In VASP 6.6.1, with PBEsol, the shear modulus and longitudinal speed of sound were calculated for 10 crystals that contain nickel, and the table reports the results.

| crystal | shear modulus (GPa) | longitudinal speed of sound (km/s) |
|---|---|---|
| Sr2NiCuSb2 (P-6m2) | 32.0 | 4.11 |
| InNi (CsCl type) | 45.2 | 4.54 |
| NiPtSi2 (Pmn2_1) | 80.3 | 5.55 |
| AlNiCuRh (Pmm2) | 68.0 | 5.78 |
| Ni2AsP (P-6m2) | 56.6 | 5.85 |
| Ni8WMo (P4/m) | 103.1 | 5.98 |
| Co3Ni2Ru (Pmmm) | 108.2 | 6.22 |
| CoNiRu (P3m1) | 125.0 | 6.34 |
| Ni3IrSi8 (Pm-3m) | 66.6 | 6.60 |
| NiRuSi2 (P2_1) | 104.8 | 7.05 |

The longitudinal speed of sound and the shear modulus tend to rise together: crystals with a higher longitudinal speed of sound mostly show a higher shear modulus. Compare Ni3IrSi8 and Ni8WMo. Although the longitudinal speed of sound of Ni3IrSi8 is higher (6.60 km/s against 5.98 km/s), its shear modulus (66.6 GPa) is lower than the 103.1 GPa of Ni8WMo.